### Computed volumes per atom for crystals of two elements

Using LDA in CP2K, we calculated the volumes per atom of 9 crystals of two elements, and the results are collected in the table below. The mean atomic mass needs no calculation of this kind, as it follows from the formula alone.

| crystal | volume per atom (Å³) | mean atomic mass (u) |
|---|---|---|
| ZrTe (Pnma) | 23.50 | 109.41 |
| Si2Sn (I4/mmm) | 18.76 | 58.29 |
| ZrS2 (I4_1/amd) | 22.01 | 51.78 |
| V2O5 (P2_1/m) | 10.80 | 25.98 |
| MnAs (zinc blende) | 20.87 | 64.93 |
| CoSe (rock salt) | 13.98 | 68.95 |
| MoC (zinc blende) | 12.34 | 53.98 |
| GeTe (Pnma) | 25.50 | 100.11 |
| YCo5 (P6/mmm) | 12.79 | 63.93 |

The mean atomic mass and the volume per atom move together for most of these crystals, a higher mean atomic mass generally coming with a larger volume per atom. One pair that breaks the pattern is CoSe and ZrS2. Although CoSe has a higher mean atomic mass (68.95 u, compared with 51.78 u for ZrS2), its volume per atom is smaller (13.98 Å³, compared with 22.01 Å³). For volume per atom, GeTe sits at the upper end of the table with 25.50 Å³ and V2O5 at the lower end with 10.80 Å³.